# Calculated effective electron mass, effective hole mass and band gap of crystals that contain lithium

LDA calculations in GPAW 26.7.0 give the effective electron mass, effective hole mass and band gap of the 7 crystals that contain lithium listed here. The structures were relaxed beforehand with PBEsol. The mean atomic mass needs no calculation beyond the formula.

```
crystal	structure	electron mass (mₑ)	mean atomic mass (u)	hole mass (mₑ)	band gap (eV)
NaLi3Ga4S8	P-4	0.3	36.20	0.579	2.7
Li2PbO3	Cmc2_1	0.4	44.85	1.564	1.1
LiInO2	I4_1/amd	0.3	38.44	0.995	1.9
Li2TaNbO6	R3	1.2	38.37	2.131	3.4
LiCl	rock salt	0.5	21.20	1.290	6.2
LiAlCd2Te4	I-42m	0.1	96.14	0.290	1.4
CsLiSe2	P6_3/mmc	0.5	74.45	0.973	0.9
```

The band gap ranges from 0.9 eV for CsLiSe2 to 6.2 eV for LiCl. As a rule, where the band gap is larger, the mean atomic mass is lower. Against this tendency, Li2TaNbO6 has a larger band gap than NaLi3Ga4S8 (3.4 eV against 2.7 eV) and yet a higher mean atomic mass (38.37 u against 36.20 u).